### Films with (11-20) faces and their minimum direct gap and electron affinity

The table below lists the minimum direct gap and electron affinity of 13 films with (11-20) faces, calculated with PBE+D3 in SIESTA. Geometries come from an earlier relaxation with PBE.

```
crystal             crystal structure    film  minimum direct gap (eV)  electron affinity (eV)
AlInO3(11-20)                     R3c  10.4 Å                      1.7                     4.8
Al2In3SbAs4(11-20)                R3m   6.5 Å                      0.4                     4.5
InBSbP(11-20)                    P3m1   5.9 Å                      0.6                     4.4
Al2InN3(11-20)                   P3m1   6.5 Å                      1.3                     4.0
Al4BiSbAs2(11-20)                 R3m   8.5 Å                      1.1                     3.9
Al2AsP(11-20)                    P3m1  11.9 Å                      1.7                     3.7
AlCuNCl(11-20)                   P3m1   9.7 Å                      1.6                     3.6
AlInAs2(11-20)                    R3m   4.2 Å                      1.9                     3.5
Zn2TeS(11-20)                     R3m   6.2 Å                      2.2                     3.2
AlN(11-20)                   wurtzite   9.4 Å                      3.0                     2.7
NaGeN(11-20)                   P6_3mc   7.8 Å                      0.8                     2.0
NaLaSeO(11-20)                    R3m   8.0 Å                      2.6                     1.8
Cs3HBr2(11-20)                  P-6m2   7.3 Å                      2.7                     0.4
```

Across the table, electron affinity and minimum direct gap tend to move in opposite directions: where the electron affinity is larger, the minimum direct gap is mostly smaller. Compared with NaGeN(11-20), AlInO3(11-20) has the larger electron affinity (4.8 eV against 2.0 eV), but its minimum direct gap, 1.7 eV, is larger than the 0.8 eV of NaGeN(11-20).